Computed values of work function and density of states near the Fermi level for films with (110) faces

In the table that follows, 11 films with (110) faces are listed together with their work function and density of states near the Fermi level, as calculated with LDA in VASP. All calculations were performed on structures that had been relaxed with PBEsol beforehand.

```
crystal        crystal structure                     film  work function (eV)  DOS within 0.2 eV of the Fermi level (states/eV per atom)
ScN(110)               rock salt                    7.9 Å               3.525                                                        0.1
MgAu(110)              CsCl type                   11.5 Å               4.368                                                        0.3
CuSn4(110)                  Ccce                   11.1 Å               4.390                                                        0.5
TiTaSi4(110)                   –   8 Å, Si at the surface               4.461                                                        0.6
CoPtSiGe(110)               P4mm                    7.0 Å               5.163                                                        0.7
TiFe(110)                      –  12 Å, Fe at the surface               4.678                                                        0.7
ScAg(110)              CsCl type                   14.4 Å               3.850                                                        1.0
Nb2RhIr(110)                   –   8 Å, Ir at the surface               4.808                                                        1.2
Ta2Mo(110)                     –  14 Å, Mo at the surface               4.717                                                        1.2
Fe3Si(110)                 Fm-3m                    3.9 Å               5.061                                                        1.2
NiCu(110)                 P4/mmm                    3.5 Å               5.261                                                        1.9
```

As a rule, though not without exceptions, the crystals with the larger work functions are also those with the higher densities of states near the Fermi level. An exception is provided by TiTaSi4(110) and ScAg(110). The work function is larger for TiTaSi4(110), at 4.461 eV compared with 3.850 eV, yet the density of states near the Fermi level of TiTaSi4(110) is lower, at 0.6 states/eV per atom compared with 1.0 states/eV per atom. At one end of the range lies NiCu(110), with a density of states near the Fermi level of 1.9 states/eV per atom, and at the other end lies ScN(110), with a density of states near the Fermi level of 0.1 states/eV per atom.